A computational survey of formation energy and minimum direct gap in crystals of space group Imm2

This table lists 7 crystals of space group Imm2 together with their formation energy and minimum direct gap, each computed with PBEsol as implemented in the unnamed code.

```
crystal     formation energy (eV/atom)  minimum direct gap (eV)
Al2Ga2InN5                       −0.78                    1.485
Al4GaSb5                         −0.12                    1.054
ScGa2N3                          −0.90                    2.633
K4ZrCO6                          −2.04                    3.488
K4HfCS6                          −0.96                    2.059
SiGeSnCO8                        −1.58                    2.085
Si2GeSnO8                        −2.16                    2.600
```

Values of the minimum direct gap range from 1.054 eV for Al4GaSb5 to 3.488 eV for K4ZrCO6. The minimum direct gap and the formation energy broadly move in opposite directions: where the former is larger, the latter is usually lower. ScGa2N3 and SiGeSnCO8 run counter to this tendency. The minimum direct gap of ScGa2N3 (2.633 eV) exceeds that of SiGeSnCO8 (2.085 eV), whereas the formation energy of ScGa2N3 (−0.90 eV/atom) is higher than that of SiGeSnCO8 (−1.58 eV/atom). Among the 3 crystals that contain oxygen, the mean minimum direct gap is 2.724 eV. The remaining crystals have a mean of 1.808 eV. For ScGa2N3 and Si2GeSnO8, the minimum direct gap differs only slightly (2.633 eV versus 2.600 eV), while the formation energy differs clearly (−0.90 eV/atom versus −2.16 eV/atom).

Whether all of these crystals can actually be prepared is not addressed by calculations of this type, and several exist only in theory.